**Crystals of three elements: cohesive energies**

Tabulated are calculated cohesive energies (r2SCAN, VASP 6.6.1) for 10 crystals of three elements. Mean atomic masses are taken from the formulas rather than computed.

```
crystal          mean atomic mass (u)  cohesive energy (eV/atom)
LiInTe2 (P3m1)                  94.24                       2.79
ZnBeTe2 (R3m)                   82.40                       2.95
In2AsP (P-4m2)                  83.88                       3.15
TeSO6 (R-3)                     31.96                       3.38
AlAgSe2 (P3m1)                  73.20                       3.52
LiBS2 (I-42d)                   20.47                       4.33
CdCN2 (R-3m)                    38.11                       4.58
Ca2CdO3 (P-3m1)                 40.09                       4.86
SrMg2O3 (Immm)                  30.70                       5.19
SrMgC4 (Cmmm)                   26.66                       5.50
```

The cohesive energy is highest for SrMgC4, at 5.50 eV/atom, and lowest for LiInTe2, at 2.79 eV/atom. Mean atomic mass and cohesive energy tend to move in opposite directions across the table.

An exception is Ca2CdO3: its mean atomic mass is higher than that of TeSO6 (40.09 u against 31.96 u), yet its cohesive energy is higher (4.86 eV/atom against 3.38 eV/atom). The trend also fails for SrMg2O3 versus LiBS2, where the higher mean atomic mass of SrMg2O3 (30.70 u vs. 20.47 u) is accompanied by a higher cohesive energy (5.19 eV/atom vs. 4.33 eV/atom). The 3 crystals that contain tellurium have a mean cohesive energy of 3.04 eV/atom, against 4.45 eV/atom for the rest.